For 15 films that contain zinc the calculated minimum direct gap, ionisation energy and surface energy are given below. The calculations used PBEsol and were run in Quantum ESPRESSO 7.5.

| crystal | crystal structure | film | minimum direct gap (eV) | ionisation energy (eV) | surface energy (J/m²) |
|---|---|---|---|---|---|
| Mg3ZnO4(010) | C2/m | 6.0 Å | 1.56 | 4.83 | 2.04 |
| ZnGeN2(010) | P2_1/c | 9.6 Å | 1.54 | 5.87 | 1.41 |
| ZrZnO3(11-20) | R3c | 7.9 Å | 3.23 | 6.50 | 1.22 |
| Mg2ZnO3(010) | Immm | 6.3 Å | 2.45 | 5.05 | 0.92 |
| MgZn2CdS4(11-20) | R3m | 5.9 Å | 2.43 | 6.04 | 0.50 |
| ZnCd2SeS2(100) | I-4m2 | 6.1 Å | 1.52 | 5.60 | 0.44 |
| Mg2Zn2SeS3(11-20) | P3m1 | 3.9 Å | 2.93 | 6.29 | 0.40 |
| ZnSe(11-20) | wurtzite | 7.9 Å | 2.16 | 5.85 | 0.36 |
| Zn3BeSeS3(11-20) | R3m | 3.8 Å | 3.11 | 6.21 | 0.35 |
| K4ZnAs2(11-20) | R-3m | 11.4 Å | 0.55 | 2.84 | 0.30 |
| ZnTe(11-20) | wurtzite | 8.6 Å | 2.13 | 5.35 | 0.29 |
| ZnCdHgS3(11-20) | P3m1 | 4.0 Å | 1.90 | 5.90 | 0.28 |
| Zn3Hg2Te5(100) | I-4m2 | 8.8 Å | 0.92 | 4.93 | 0.25 |
| ZnCd3Te4(010) | Cm | 6.8 Å | 1.92 | 5.45 | 0.25 |
| ZnCdSeS(11-20) | P3m1 | 8.0 Å | 1.86 | 5.88 | 0.25 |

Of all entries, ZrZnO3(11-20) shows the largest minimum direct gap (3.23 eV) and K4ZnAs2(11-20) the smallest (0.55 eV). In most pairs of crystals, the one with the larger minimum direct gap also has the higher ionisation energy. For Mg2ZnO3(010) and ZnCdSeS(11-20) the order is different: Mg2ZnO3(010) has the larger minimum direct gap (2.45 eV versus 1.86 eV), while its ionisation energy (5.05 eV) is lower than that of ZnCdSeS(11-20) (5.88 eV).